Calculations with HSE06 in the unnamed code yielded the mean nearest-neighbour distance and maximum zone-centre phonon frequency without LO shift of 14 crystals that contain tungsten, which are listed below. The mean atomic mass listed in the table follows from the composition and requires no calculation.

| crystal | structure | mean nearest-neighbour distance (Å) | max. phonon at Γ, no LO shift (cm⁻¹) | mean atomic mass (u) |
|---|---|---|---|---|
| WO3 | P4/ncc | 1.8073 | 1109.84 | 58.0 |
| W2SO5 | P4mm | 1.8620 | 1087.34 | 60.0 |
| WMoSi2C4 | P3m1 | 1.9128 | 840.33 | 48.0 |
| IrWO4 | Cmmm | 1.9570 | 805.24 | 73.3 |
| SrW2O6 | C2/m | 1.9593 | 796.86 | 61.3 |
| BaW2O6 | C2/m | 1.9800 | 787.87 | 66.8 |
| HfW2N | Cmmm | 2.1432 | 602.13 | 140.0 |
| W3Mo2C5 | P-6m2 | 2.1842 | 767.16 | 80.3 |
| AlWSe4 | C2/m | 2.4444 | 340.32 | 87.8 |
| Ti2WSi2 | P4/mbm | 2.4601 | 500.72 | 67.1 |
| NiW | Pmma | 2.5795 | 249.26 | 121.3 |
| WSi2 | Fddd | 2.5884 | 419.69 | 80.0 |
| CoW | CsCl type | 2.6032 | 247.82 | 121.4 |
| Zr3WSi2 | Fmm2 | 2.6797 | 393.81 | 85.6 |

The maximum zone-centre phonon frequency without LO shift ranges from 247.82 cm⁻¹ for CoW to 1109.84 cm⁻¹ for WO3. The maximum zone-centre phonon frequency without LO shift tends to be lower where the mean nearest-neighbour distance is larger, although the trend is not strict. Not all crystals follow this pattern. The mean nearest-neighbour distance is larger for WSi2 (2.5884 Å) than for AlWSe4 (2.4444 Å), whereas the maximum zone-centre phonon frequency without LO shift of WSi2 (419.69 cm⁻¹) is higher than that of AlWSe4 (340.32 cm⁻¹).